This memo covers 12 crystals of space group Amm2. Their maximum zone-centre phonon frequency without LO shift and minimum optical phonon frequency come from MACE-MPA-0+D3(BJ) calculations run in MACE 0.3.16 and are given in the table that follows.

```
crystal,"max. phonon at Γ, no LO shift (cm⁻¹)",min. optical phonon at Γ (cm⁻¹)
Ba3HfTi2O9,752.7,82.71
KScZr2O6,789.5,59.73
LaNbPb2O6,782.2,48.26
SrZr2PbO6,742.3,45.90
Sr2ZrSnO6,761.6,22.02
KScTi2O6,814.3,-28.46
ZnSnO3,681.3,-43.58
KYZr2O6,786.4,-67.97
KHf2TiO6,770.1,-72.27
Ba2CaTi3O9,811.0,-74.29
ZrSnPb2O6,731.2,-88.31
SrCaSn2O6,763.6,-92.31
```

The maximum zone-centre phonon frequency without LO shift spans a range from 681.3 cm⁻¹ for ZnSnO3 up to 814.3 cm⁻¹ for KScTi2O6. Knowing the minimum optical phonon frequency of a crystal in this set does not tell you much about its maximum zone-centre phonon frequency without LO shift. Negative entries in the frequency table are the usual shorthand for imaginary phonon frequencies. Any structure that shows one is not stable in this form. These results do not establish that each crystal can be made. Some of them exist only as calculated structures.